Calculations with r2SCAN+rVV10 in VASP gave density of states near the Fermi level and mean nearest-neighbour distance for 7 crystals of space group P4/mmm. The results are listed below. The mean atomic mass follows directly from the formula. It was not calculated.

| crystal | DOS within 0.2 eV of the Fermi level (states/eV per atom) | mean nearest-neighbour distance (Å) | mean atomic mass (u) |
|---|---|---|---|
| ZnCdO2 | 0.06 | 2.10 | 52.4 |
| HfTiN2 | 0.39 | 2.19 | 63.6 |
| CoNiSi4 | 0.17 | 2.30 | 38.3 |
| GaCuS2 | 0.36 | 2.47 | 49.3 |
| AlInAs2 | 0.49 | 2.74 | 72.9 |
| TiAl2Mo | 0.65 | 2.75 | 49.4 |
| GaInSb2 | 0.58 | 2.94 | 107.0 |

GaInSb2 has the largest mean nearest-neighbour distance in the table, 2.94 Å. The smallest mean nearest-neighbour distance belongs to ZnCdO2, with 2.10 Å. Where the density of states near the Fermi level is higher, the mean nearest-neighbour distance is mostly larger too. Compare HfTiN2 and CoNiSi4. For HfTiN2, the density of states near the Fermi level is 0.39 states/eV per atom, for CoNiSi4 it is 0.17 states/eV per atom. So the density of states near the Fermi level of HfTiN2 is higher. But the mean nearest-neighbour distance of HfTiN2, 2.19 Å, is smaller than that of CoNiSi4, 2.30 Å.